Crystals of space group R3: mean nearest-neighbour distance and maximum zone-centre phonon frequency without LO shift

Each row is one of 17 crystals of space group R3. The columns give the mean nearest-neighbour distance and maximum zone-centre phonon frequency without LO shift. These are calculated values, obtained with MACE-MPA-0 in MACE.

| crystal | mean nearest-neighbour distance (Å) | max. phonon at Γ, no LO shift (cm⁻¹) |
|---|---|---|
| LaAlBi2O6 | 2.082 | 599 |
| GaIn6As7 | 2.618 | 226 |
| Na3PH6O7 | 1.408 | 3148 |
| Cr3FeSi4 | 2.313 | 429 |
| InCuSi2O6 | 1.854 | 725 |
| YTiAl2O6 | 1.956 | 686 |
| Mg2HfGeO6 | 1.977 | 666 |
| Cr3FeO6 | 2.001 | 574 |
| KLiTaNbO6 | 2.010 | 886 |
| MnSnS3 | 2.530 | 268 |
| Li2TaVO6 | 1.884 | 867 |
| Al2In2S3O3 | 2.162 | 519 |
| Sc2GaInSe6 | 2.628 | 219 |
| Ru4Si3C | 2.179 | 523 |
| TiNi4Si3 | 2.369 | 320 |
| ZnCuPb2O6 | 2.077 | 496 |
| AlInSn2O6 | 2.025 | 587 |

Among these crystals, the mean nearest-neighbour distance of Sc2GaInSe6 is largest, at 2.628 Å. The mean nearest-neighbour distance of Na3PH6O7 is smallest, at 1.408 Å. As a rule of thumb, a higher maximum zone-centre phonon frequency without LO shift comes with a smaller mean nearest-neighbour distance in this table. Some crystals do not follow it. Compare KLiTaNbO6 and YTiAl2O6. KLiTaNbO6 has the higher maximum zone-centre phonon frequency without LO shift, 886 cm⁻¹ against 686 cm⁻¹. But its mean nearest-neighbour distance is larger, 2.010 Å against 1.956 Å.